### Computed density, volume per atom, refractive index and minimum optical phonon frequency of crystals that contain oxygen

What you see in the table are the density, volume per atom, refractive index and minimum optical phonon frequency of 8 crystals that contain oxygen, calculated with PBEsol using VASP.

| crystal | structure | density (g/cm³) | volume per atom (Å³) | long-wavelength refractive index | min. optical phonon at Γ (cm⁻¹) |
|---|---|---|---|---|---|
| CsNaTa2O6 | Amm2 | 7.78 | 13.1 | 2.3 | 48.49 |
| LiBiO3 | R-3 | 7.04 | 12.4 | 2.3 | 88.41 |
| BaLuIO2 | Cmcm | 6.48 | 24.1 | 2.1 | 31.10 |
| SrTi2SnO6 | P4mm | 5.46 | 12.1 | 2.6 | -100.71 |
| TaSbO5 | I4mm | 4.89 | 18.6 | 1.9 | -149.65 |
| LaYH6O6 | P-6 | 4.30 | 9.1 | 1.9 | -195.92 |
| Y2O3 | P6/mmm | 4.13 | 18.2 | 1.9 | 134.69 |
| RbNaI2O8 | R-3m | 3.88 | 17.5 | 1.7 | 33.87 |

As a rough pattern, crystals with a higher refractive index also tend to have a higher density, though not every pair follows it. One pair that breaks the pattern is SrTi2SnO6 and CsNaTa2O6. The refractive index of SrTi2SnO6 is 2.6 and that of CsNaTa2O6 is 2.3, yet the density of SrTi2SnO6, 5.46 g/cm³, is lower than the 7.78 g/cm³ of CsNaTa2O6. The refractive index spans from 1.7 for RbNaI2O8 up to 2.6 for SrTi2SnO6. If a frequency in this table comes out below zero, read it as an imaginary frequency. It shows that the structure would not stay in this form. It is worth remembering that some of these crystals exist only on paper, and calculations of this kind do not show which of them can be made.